## Calculated elastic constant C12, band gap and volume per atom of crystals that contain phosphorus

Using r2SCAN as implemented in the unnamed plane-wave code, we obtain the elastic constant C12, band gap and volume per atom of 9 crystals that contain phosphorus, shown in the table.

| crystal | structure | C12 (GPa) | band gap (eV) | volume per atom (Å³) |
|---|---|---|---|---|
| GaNi5P | P4/mmm | 159 | 0.00 | 11.252 |
| Mo2SiP | P-6m2 | 117 | 0.00 | 14.595 |
| Ti2InNi2P | R3m | 100 | 0.28 | 15.385 |
| AlBP2 | P-4m2 | 30 | 0.95 | 15.888 |
| TaNb2P3 | P-6m2 | 116 | 0.00 | 15.941 |
| GaAlP2 | P-4m2 | 32 | 1.88 | 20.418 |
| AlGa2AsP2 | P3m1 | 49 | 1.63 | 21.157 |
| AlInP2 | P-4m2 | 34 | 1.92 | 22.964 |
| Zn3Sb2P4 | P-43m | 49 | 0.00 | 23.588 |

GaNi5P has the highest elastic constant C12 in the table (159 GPa), and AlBP2 has the lowest elastic constant C12 (30 GPa). Crystals with a larger band gap tend to have a lower elastic constant C12, although the trend is not strict. AlInP2 departs from this trend: its band gap is larger than that of AlBP2 (1.92 eV against 0.95 eV), yet its elastic constant C12 is higher (34 GPa against 30 GPa).